# Calculated maximum shift of a host atom, outward shift of the neighbours, maximum atomic spin moment and gap between filled and empty levels for point defects in crystals that contain boron

Below are 10 point defects in crystals that contain boron with their maximum shift of a host atom, outward shift of the neighbours, maximum atomic spin moment and gap between filled and empty levels, each calculated with PBE using the unnamed plane-wave code.

```
crystal     crystal structure                                      defect  max. shift of a host atom (Å)  mean outward shift of neighbours (Å)  max. spin moment of an atom (μB)  gap between filled and empty levels (eV)
BPO4                      I-4                 B vacancy, cell of 47 atoms                          0.223                                  0.15                             0.415                                     0.715
BN                   wurtzite                 N vacancy, cell of 47 atoms                          0.110                                  0.03                             0.196                                     0.273
RbBe2BO3F2                R32                Be vacancy, cell of 35 atoms                          0.370                                  0.18                             0.315                                     0.058
InBO3                    R-3c                In vacancy, cell of 39 atoms                          0.155                                  0.14                             0.184                                     0.000
BSb               zinc blende                Sb vacancy, cell of 31 atoms                          0.170                                  0.17                             0.108                                     0.000
BAs               zinc blende                As vacancy, cell of 53 atoms                          0.131                                  0.13                             0.091                                     0.000
Ca3BAsO3             P6_3/mmc  Ca vacancy (6-fold site), cell of 47 atoms                          0.220                                  0.13                             0.257                                     0.000
AlB2P3                 Cmc2_1                 B vacancy, cell of 71 atoms                          0.107                                  0.00                             0.116                                     0.000
GaBO3                    R-3c                Ga vacancy, cell of 39 atoms                          0.157                                  0.14                             0.193                                     0.000
GaB5As6                    Cm  As vacancy (site 4 of 6), cell of 35 atoms                          0.358                                  0.27                             0.227                                     0.000
```

The B vacancy in BPO4 has the largest maximum atomic spin moment in the table (0.415 μB), and the As vacancy in BAs has the smallest (0.091 μB). Where the maximum shift of a host atom is larger, the maximum atomic spin moment is mostly larger as well. One exception: the Sb vacancy in BSb has a larger maximum shift of a host atom than the N vacancy in BN (0.170 Å against 0.110 Å), while its maximum atomic spin moment is smaller (0.108 μB against 0.196 μB). The B vacancy in BPO4 and the Ca vacancy in Ca3BAsO3 have nearly the same maximum shift of a host atom (0.223 Å and 0.220 Å) but clearly different maximum atomic spin moment: 0.415 μB against 0.257 μB. The 5 crystals that contain oxygen have a mean maximum atomic spin moment of 0.273 μB, the others one of 0.148 μB.